Below you will find 14 crystals that contain barium, each with its formation energy, mean nearest-neighbour distance and shear modulus. These numbers were calculated, not measured: the method is MACE-MPA-0, and the program is MACE.

| crystal | structure | formation energy (eV/atom) | mean nearest-neighbour distance (Å) | shear modulus (GPa) |
|---|---|---|---|---|
| Ba3Ca3Hg4 | Amm2 | −0.4261 | 3.3405 | 8.5 |
| BaCuRuAs2 | I-4m2 | −0.4975 | 2.6487 | 26.6 |
| Ba3P | P6_3/mcm | −0.5739 | 3.1383 | 3.2 |
| BaLiBi | P-6m2 | −0.7917 | 3.1524 | 13.1 |
| Ba3SrBiSb | Imm2 | −0.8177 | 3.5795 | 12.7 |
| BaCa2P2 | Cmc2_1 | −1.0900 | 2.9438 | 20.0 |
| Ba2NaBrO6 | Fm-3m | −1.4941 | 2.0998 | 39.6 |
| Ba2ZrTiSe6 | Fm-3m | −1.4945 | 2.7621 | 23.0 |
| BaNbSbO6 | P312 | −2.4794 | 2.1013 | 35.6 |
| Ba3Sn2B6O16 | P-1 | −2.5687 | 1.6271 | 31.5 |
| Ba2HfPbO6 | Fm-3m | −2.6881 | 2.2791 | 72.7 |
| Ba4NbInO8 | C2/m | −2.6987 | 2.2483 | 47.3 |
| BaZrNbPbO6 | Pmmm | −2.7173 | 2.2481 | 55.5 |
| Ba4ZrHf2TiO12 | P4/mmm | −3.4098 | 2.2336 | 94.1 |

Crystals with a higher formation energy mostly have a lower shear modulus. Here is one case that does not fit: the formation energy is −0.4975 eV/atom for BaCuRuAs2 and −0.8177 eV/atom for Ba3SrBiSb, while the shear modulus is 26.6 GPa for BaCuRuAs2 and 12.7 GPa for Ba3SrBiSb, so BaCuRuAs2 has the higher shear modulus of the two. Ba2NaBrO6 and Ba3Sn2B6O16 are another exception: Ba2NaBrO6 has the higher formation energy (−1.4941 eV/atom against −2.5687 eV/atom), yet its shear modulus is higher than that of Ba3Sn2B6O16 (39.6 GPa against 31.5 GPa). If you take only the 7 crystals that contain oxygen, their shear modulus averages 53.8 GPa, compared with 15.3 GPa for the rest.